This table holds calculated formation energy, Young's modulus and elastic constant C11 for 7 crystals of space group I4/mmm. The method was PBEsol, and the program was VASP.

| crystal | formation energy (eV/atom) | Young's modulus (GPa) | C11 (GPa) |
|---|---|---|---|
| Mg2Sb | -0.2942 | 42 | 82 |
| V3Pd2 | -0.2186 | 168 | 265 |
| CaRh2Si2 | -1.0153 | 205 | 246 |
| MgAu2 | -0.4648 | 57 | 112 |
| GaAu2 | -0.1258 | 27 | 134 |
| YSc2InN4 | -1.3989 | 302 | 342 |
| Ta2Mo | -0.1447 | 166 | 362 |

A higher formation energy usually goes with a lower Young's modulus in this table. V3Pd2 goes against this. Its formation energy is higher than that of MgAu2 (-0.2186 eV/atom against -0.4648 eV/atom). Yet its Young's modulus is higher (168 GPa against 57 GPa).

Likewise, Ta2Mo does not follow the tendency when set against Mg2Sb. Its formation energy is -0.1447 eV/atom, while Mg2Sb has -0.2942 eV/atom. So Ta2Mo has the higher formation energy. Its Young's modulus of 166 GPa is still higher than the 42 GPa of Mg2Sb. The formation energy spans from -1.3989 eV/atom for YSc2InN4 to -0.1258 eV/atom for GaAu2.